Results for crystals of space group R3m: volume per atom and formation energy

We look at 13 crystals of space group R3m in this table. The volume per atom and formation energy were calculated with r2SCAN+D3(BJ)-ATM, using the unnamed plane-wave code. The mean atomic mass is not a calculated result. It follows from the formula. One caution: whether all of these crystals can actually be made is not something these calculations show. Some exist only on paper.

```
crystal      mean atomic mass (u)  volume per atom (Å³)  formation energy (eV/atom)
NaMoSO                       41.7                13.461                     -1.2903
RbBrO3                       42.7                17.603                     -0.7677
MoS2                         53.4                18.113                     -1.0627
KLiNb2O6                     32.8                12.658                     -2.7494
ZrTi2Ta2Si5                  68.9                17.062                     -0.3714
Al2InBAs4                    59.9                21.759                     -0.2046
RbKNb2O6                     40.6                13.236                     -2.7679
Al3InBAs5                    58.1                21.946                     -0.2838
Al2InBP4                     37.9                19.407                     -0.3114
In4CdSb4S                   109.1                32.961                     -0.3039
HfTi2Ta2Si5                  77.7                16.957                     -0.3422
KNbO3                        36.0                12.908                     -2.8088
YSc2In2N5                    47.8                12.419                     -1.2627
```

Crystals with a higher formation energy tend to have a larger volume per atom as well. HfTi2Ta2Si5 and MoS2 break the pattern. HfTi2Ta2Si5 has the higher formation energy, at -0.3422 eV/atom against -1.0627 eV/atom. Its volume per atom, 16.957 Å³, is smaller than the 18.113 Å³ of MoS2. Compare YSc2In2N5 with RbKNb2O6 as well. For YSc2In2N5, the formation energy is higher: -1.2627 eV/atom against -2.7679 eV/atom. The volume per atom of YSc2In2N5 is smaller all the same, with 12.419 Å³ against 13.236 Å³. The mean volume per atom is 21.698 Å³ for the 5 crystals that contain indium. It is 15.250 Å³ for all the others.